Using the unnamed code at the PBEsol level, we have calculated the band gaps of 16 crystals of space group P-3m1. The results are collected in the table below. The column for mean atomic mass is taken from the formula and is not a result of the calculations.

```json
[
  {"crystal": "Ba3P2", "mean atomic mass (u)": 94.8, "band gap (eV)": 0.1},
  {"crystal": "MgO2H2", "mean atomic mass (u)": 11.7, "band gap (eV)": 4.4},
  {"crystal": "WTe2", "mean atomic mass (u)": 146.3, "band gap (eV)": 0.9},
  {"crystal": "MgAl2H8", "mean atomic mass (u)": 7.8, "band gap (eV)": 4.2},
  {"crystal": "Na", "mean atomic mass (u)": 23.0, "band gap (eV)": 0.0},
  {"crystal": "Hf", "mean atomic mass (u)": 178.5, "band gap (eV)": 0.0},
  {"crystal": "Zr2N2S", "mean atomic mass (u)": 48.5, "band gap (eV)": 0.5},
  {"crystal": "PtSb", "mean atomic mass (u)": 158.4, "band gap (eV)": 0.0},
  {"crystal": "CaH2O2", "mean atomic mass (u)": 14.8, "band gap (eV)": 4.1},
  {"crystal": "MgO", "mean atomic mass (u)": 20.2, "band gap (eV)": 3.7},
  {"crystal": "Re", "mean atomic mass (u)": 186.2, "band gap (eV)": 0.0},
  {"crystal": "Ru", "mean atomic mass (u)": 101.1, "band gap (eV)": 0.0},
  {"crystal": "Mn", "mean atomic mass (u)": 54.9, "band gap (eV)": 0.0},
  {"crystal": "Ca3As2", "mean atomic mass (u)": 54.0, "band gap (eV)": 0.8},
  {"crystal": "CaCu2S2", "mean atomic mass (u)": 46.3, "band gap (eV)": 1.2},
  {"crystal": "MoSe2", "mean atomic mass (u)": 84.6, "band gap (eV)": 1.0}
]
```

A higher mean atomic mass is, for the most part, accompanied by a smaller band gap. Comparing WTe2 with Na illustrates a departure from the trend. With a mean atomic mass of 146.3 u against 23.0 u, WTe2 might be expected to follow the pattern, yet its band gap of 0.9 eV is larger than the 0.0 eV found for Na.